## Calculated maximum zone-centre phonon frequency without LO shift, shear modulus and lattice parameter a of crystals of space group P4_2/mnm

The table below gives the maximum zone-centre phonon frequency without LO shift, shear modulus and lattice parameter a of 9 crystals of space group P4_2/mnm, as calculated with PET-MAD-S 1.6 in UPET.

| crystal | max. phonon at Γ, no LO shift (cm⁻¹) | shear modulus (GPa) | a (Å) |
|---|---|---|---|
| SiO2 | 931.05 | 221.7 | 4.19 |
| GeO2 | 841.40 | 146.5 | 4.41 |
| TiO2 | 781.48 | 117.4 | 4.60 |
| ZrO2 | 774.03 | 86.5 | 4.87 |
| SnO2 | 758.69 | 98.5 | 4.76 |
| MgO | 616.30 | 41.8 | 5.50 |
| Zn2C | 597.74 | 69.2 | 4.72 |
| ZnO | 586.53 | 34.5 | 5.50 |
| CdO | 498.96 | 11.7 | 6.10 |

Crystals with a higher shear modulus tend, on the whole, to have a higher maximum zone-centre phonon frequency without LO shift as well. Compare SnO2 and ZrO2: the shear modulus is higher for SnO2 (98.5 GPa against 86.5 GPa), whereas the maximum zone-centre phonon frequency without LO shift of SnO2 is lower (758.69 cm⁻¹ against 774.03 cm⁻¹). This does not follow the tendency. The maximum zone-centre phonon frequency without LO shift ranges from 498.96 cm⁻¹ for CdO to 931.05 cm⁻¹ for SiO2. The series SiO2 931.05 cm⁻¹, GeO2 841.40 cm⁻¹, SnO2 758.69 cm⁻¹ differs in one element only, taken successively down a group, and the maximum zone-centre phonon frequency without LO shift diminishes with each step.